For 17 crystals of the NiAs type, the quasiparticle mass enhancement and Sommerfeld coefficient given in the table were obtained from PBEsol+DMFT calculations performed with w2dynamics. All calculations were carried out on structures that had been relaxed beforehand using r2SCAN. The calculations assume a paramagnet at 600 K. Unlike the other columns, the mean atomic mass was obtained from the formula rather than from the calculations.

```
crystal,mass enhancement,mean atomic mass (u),Sommerfeld coefficient γ (mJ/(K²·mol of atoms))
PdPb,1.02,156.81,1.5
PdSn,1.02,112.56,1.4
RhSn,1.06,110.81,0.9
RhPb,1.09,155.06,0.9
MoP,1.11,63.46,1.1
MoN,1.12,54.98,1.2
NbS,1.13,62.48,1.8
TiSi,1.15,37.98,1.6
NbSe,1.15,85.94,2.3
TiN,1.19,30.94,1.2
TiSn,1.19,83.29,1.7
CoSi,1.24,43.51,1.4
TiS,1.28,39.96,2.4
CrP,1.33,41.48,2.3
TiTe,1.46,87.73,3.1
CoSn,1.50,88.82,2.7
VS,1.52,41.50,3.4
```

Across the table, the Sommerfeld coefficient generally follows the quasiparticle mass enhancement: where the quasiparticle mass enhancement is larger, the Sommerfeld coefficient is usually larger too. This trend does not hold for every pair, however. Of CoSi and NbS, CoSi has the larger quasiparticle mass enhancement (1.24 against 1.13), yet its Sommerfeld coefficient (1.4 mJ/(K²·mol of atoms)) is smaller than that of NbS (1.8 mJ/(K²·mol of atoms)).